# Crystals of space group R3m that contain arsenic: minimum direct gap and volume per atom

For 11 crystals of space group R3m that contain arsenic we calculated the minimum direct gap and volume per atom with vdW-DF-cx, using SIESTA, and the results are collected in the following table.

| crystal | minimum direct gap (eV) | volume per atom (Å³) |
|---|---|---|
| Al2AsP | 2.2 | 22.1 |
| Al5As4P | 2.1 | 22.9 |
| B4SbAs2P | 1.4 | 14.6 |
| AlCuAsCl | 1.4 | 22.0 |
| Al4SbAs2P | 0.8 | 24.3 |
| GaAlAs2 | 0.8 | 24.0 |
| Tl3AsS3 | 0.7 | 26.0 |
| AlInAs2 | 0.5 | 26.1 |
| Al5Sb3As2 | 0.4 | 27.2 |
| Mg2AsBr | 0.2 | 29.4 |
| In5AsP4 | 0.2 | 26.8 |

The volume per atom and the minimum direct gap mostly move in opposite directions here. Al2AsP and B4SbAs2P go against this. Although Al2AsP has the larger volume per atom of the two, 22.1 Å³ against 14.6 Å³, its minimum direct gap is larger, 2.2 eV against 1.4 eV.